## Crystals of space group Imm2 that contain sulfur, calculated band gap, Debye temperature and Poisson's ratio

The table lists band gap, Debye temperature and Poisson's ratio for 6 crystals of space group Imm2 that contain sulfur. All values were calculated with r2SCAN in the unnamed plane-wave code.

```
crystal     band gap (eV)  elastic Debye temperature (K)  Poisson's ratio
ZnHg2TeS2             0.2                            185            0.349
LiIn2BiSeS            0.0                            186            0.304
Hg3SeS2               0.0                            152            0.383
ZnHg2S3               0.5                            203            0.360
Cd3SeS2               1.3                            204            0.369
Zn3SeS2               2.3                            330            0.301
```

The band gap and the Debye temperature tend to increase together in this table. An exception: ZnHg2TeS2 has a larger band gap than LiIn2BiSeS (0.2 eV against 0.0 eV), yet its Debye temperature of 185 K is lower than the 186 K of LiIn2BiSeS.